Calculated values: substitution energy, change in volume per atom and maximum gap near the Fermi level of point defects in crystals that contain silicon

Here are substitution energy, change in volume per atom and maximum gap near the Fermi level of 11 point defects in crystals that contain silicon. Every number comes from an r2SCAN calculation in GPAW 26.7.0.

| crystal | crystal structure | defect | substitution energy (eV) | change in volume (%) | max. gap near the Fermi level (eV) |
|---|---|---|---|---|---|
| SiGe3 | P3m1 | Sb-doped, cell of 36 atoms | 1.0 | 1.613 | 0.218 |
| Ru4Si3Ge | R3 | Al-doped, cell of 32 atoms | -0.8 | -0.289 | 0.237 |
| SiGe5 | C2/m | Al-doped, cell of 24 atoms | 0.4 | 0.546 | 0.324 |
| Si3Sn | P-4m2 | Ga-doped, cell of 32 atoms | 0.0 | -1.364 | 0.348 |
| Si7Ge | Pm | P-doped, cell of 32 atoms | 0.3 | -0.867 | 0.527 |
| SiGe2 | P3m1 | Sb-doped, cell of 24 atoms | 1.1 | 2.863 | 0.584 |
| ZrSiC2 | R3m | In-doped, cell of 28 atoms | 1.7 | 2.868 | 1.346 |
| ZnBeSi2As4 | I-4 | Hg-doped, cell of 32 atoms | 1.2 | 1.568 | 1.361 |
| SnSiO4 | P-42_1m | Bi-doped, cell of 24 atoms | 4.0 | 3.472 | 1.383 |
| SiC | zinc blende | Ga-doped, cell of 32 atoms | 2.7 | 1.373 | 1.745 |
| Si2GeN4 | P2_1/m | C-doped, cell of 28 atoms | 3.4 | 1.339 | 2.454 |

There is a positive tendency between substitution energy and maximum gap near the Fermi level. Where the substitution energy is higher, the maximum gap near the Fermi level is mostly larger too. Sb-doped SiGe3 and Ga-doped Si3Sn do not fit the tendency. The substitution energy of Sb-doped SiGe3 is higher (1.0 eV against 0.0 eV), while its maximum gap near the Fermi level is smaller (0.218 eV against 0.348 eV). The substitution energy of Bi-doped SnSiO4 is the highest in the set (4.0 eV), and that of Al-doped Ru4Si3Ge is the lowest (-0.8 eV).